**Calculated values: lattice parameter c, density and volume per atom of crystals of space group C222 that contain selenium**

The table lists the calculated lattice parameter c, density and volume per atom of 10 crystals of space group C222 that contain selenium, obtained with PBEsol in VASP.

```json
[
  {"crystal": "ZrHfGe2Se8", "c (Å)": 7.222, "density (g/cm³)": 5.33, "volume per atom (Å³)": 27.151},
  {"crystal": "AlSi2Se6", "c (Å)": 7.689, "density (g/cm³)": 3.18, "volume per atom (Å³)": 32.349},
  {"crystal": "Sc2In2GeSnSe8", "c (Å)": 7.842, "density (g/cm³)": 5.57, "volume per atom (Å³)": 24.314},
  {"crystal": "Zn3Te2Se", "c (Å)": 5.925, "density (g/cm³)": 5.64, "volume per atom (Å³)": 26.026},
  {"crystal": "Hg5TeSe2S2", "c (Å)": 6.128, "density (g/cm³)": 7.85, "volume per atom (Å³)": 28.606},
  {"crystal": "RbGa4Tl3Te4Se4", "c (Å)": 6.676, "density (g/cm³)": 6.64, "volume per atom (Å³)": 28.175},
  {"crystal": "Hg3Te2Se", "c (Å)": 6.399, "density (g/cm³)": 7.93, "volume per atom (Å³)": 32.678},
  {"crystal": "Cd2TeSe", "c (Å)": 6.293, "density (g/cm³)": 5.76, "volume per atom (Å³)": 31.089},
  {"crystal": "Rb3Ga4TlTe4Se4", "c (Å)": 6.771, "density (g/cm³)": 5.49, "volume per atom (Å³)": 29.600},
  {"crystal": "Sn2Se6C", "c (Å)": 7.220, "density (g/cm³)": 4.05, "volume per atom (Å³)": 32.971}
]
```

Crystals with a higher density tend to have a smaller lattice parameter c. Compared with Sn2Se6C, Sc2In2GeSnSe8 has the higher density (5.57 g/cm³ against 4.05 g/cm³), yet its lattice parameter c is larger, at 7.842 Å against 7.220 Å. Hg3Te2Se and Zn3Te2Se also run counter to the trend, with density values of 7.93 g/cm³ and 5.64 g/cm³ but lattice parameter c values of 6.399 Å and 5.925 Å, respectively, i.e., a higher density but a larger lattice parameter c for Hg3Te2Se. The lattice parameter c is largest for Sc2In2GeSnSe8 (7.842 Å) and smallest for Zn3Te2Se (5.925 Å). Crystals that contain tellurium (6 in the table) average 6.365 Å in lattice parameter c, the others 7.493 Å.